Calculated values of formation energy, volume per atom and density for crystals that contain sulfur

Using PET-MAD-S 1.6 in UPET 0.3.1, we calculated the formation energy, volume per atom and density of 16 crystals that contain sulfur, which the table below summarizes.

| crystal | formation energy (eV/atom) | volume per atom (Å³) | density (g/cm³) |
|---|---|---|---|
| Ga2CS (R-3m) | 0.191 | 13.063 | 5.8 |
| Ge4Te3S (Pm-3m) | 0.005 | 25.135 | 5.8 |
| Hg7Te5SeS (Cm) | -0.208 | 33.189 | 7.7 |
| SnPbTeS (C2/m) | -0.455 | 29.643 | 6.8 |
| InAgTeS (I2_12_12_1) | -0.461 | 28.807 | 5.5 |
| CdSn3S4 (Pm-3m) | -0.478 | 23.615 | 5.2 |
| Cd3Te2S (I4/mmm) | -0.487 | 25.920 | 6.7 |
| CdCu2SnSe2S2 (P1) | -0.487 | 22.822 | 5.3 |
| GaCuS2 (R3m) | -0.546 | 17.213 | 4.8 |
| Cd3Hg2SeS4 (R3m) | -0.583 | 26.345 | 6.0 |
| Zn2AlAgSe2S2 (Fmm2) | -0.873 | 21.969 | 4.6 |
| Zn8Cd2TeSeS8 (Pm) | -0.887 | 21.835 | 4.6 |
| NbS (I4_1md) | -1.101 | 15.727 | 6.6 |
| ScCuSeS (Pmm2) | -1.260 | 22.423 | 4.1 |
| Mg3SeS2 (P-6m2) | -1.531 | 18.875 | 3.2 |
| SrCa3S4 (Pm-3m) | -2.470 | 24.401 | 2.9 |

Ga2CS has the highest formation energy in the table, and SrCa3S4 has the lowest formation energy. The formation energy mostly increases together with the density. The trend does not hold for NbS and CdSn3S4. Although the density of NbS is higher (6.6 g/cm³ compared with 5.2 g/cm³), its formation energy is lower, at -1.101 eV/atom against -0.478 eV/atom.